**Calculated net spin moment per atom and formation energy of crystals that contain oxygen**

Listed here are the net spin moment per atom and formation energy of 12 crystals that contain oxygen, each value calculated with LDA in VASP.

```
crystal      structure  net moment per atom (μB)  formation energy (eV/atom)
SrGdCuO4          I4mm                     0.998                      -2.615
SrEuCuO4          I4mm                     0.874                      -2.437
SrCoO2          P3_121                     0.701                      -1.986
Ba2SrCo3O6          C2                     0.701                      -1.977
MnZn6O8          Fm-3m                     0.200                      -1.686
VO2           P4_2/mnm                     0.193                      -2.767
Hf2TiVO8          Pmmm                     0.083                      -3.451
HfTi2VO8            P2                     0.076                      -3.351
Sr2Cu3Cl2O4     I4/mmm                     0.024                      -1.789
VO2             rutile                     0.004                      -2.767
La2AlRuO6        Fm-3m                     0.000                      -3.095
MnCo2O4         spinel                     0.000                      -1.495
```

Averaged over the 5 crystals that contain strontium, the net spin moment per atom is 0.660 μB. For the rest it is 0.079 μB. Knowing the formation energy of a crystal in this table tells little about its net spin moment per atom.